## Results for crystals that contain ruthenium: formation energy, bulk modulus and Young's modulus

Here are 10 crystals that contain ruthenium. For each one we give the formation energy, bulk modulus and Young's modulus, calculated with PBEsol in VASP.

```
crystal              formation energy (eV/atom)  bulk modulus (GPa)  Young's modulus (GPa)
MgRu2 (cubic Laves)                       0.229               181.3                     93
HfAl2Ru (F-43m)                          -0.490               165.2                    102
GaRu3 (Cu3Au type)                        0.165               268.9                    154
Ti3Ru (Cmcm)                             -0.364               161.2                    161
RuC2 (Pmmn)                               0.510               193.9                    249
RuSe2 (Pa-3)                             -0.487               161.2                    254
TiAlRu2 (P4/mmm)                         -0.734               227.8                    273
IrRuO4 (Cmmm)                            -1.036               293.6                    275
Al3Rh2Ru (P4/mmm)                        -0.971               215.0                    310
AlRu3Si2 (P-3m1)                         -0.752               262.9                    327
```

Compare the Young's modulus with the formation energy. On the whole, a higher Young's modulus comes with a lower formation energy. The tendency does not always hold. For RuC2 the Young's modulus is 249 GPa, for HfAl2Ru it is 102 GPa. The formation energy of RuC2 is 0.510 eV/atom, which is higher than the -0.490 eV/atom of HfAl2Ru. The highest formation energy belongs to RuC2 (0.510 eV/atom). The lowest formation energy belongs to IrRuO4 (-1.036 eV/atom). The 4 crystals that contain aluminium have a mean formation energy of -0.737 eV/atom. For the others the mean is -0.164 eV/atom.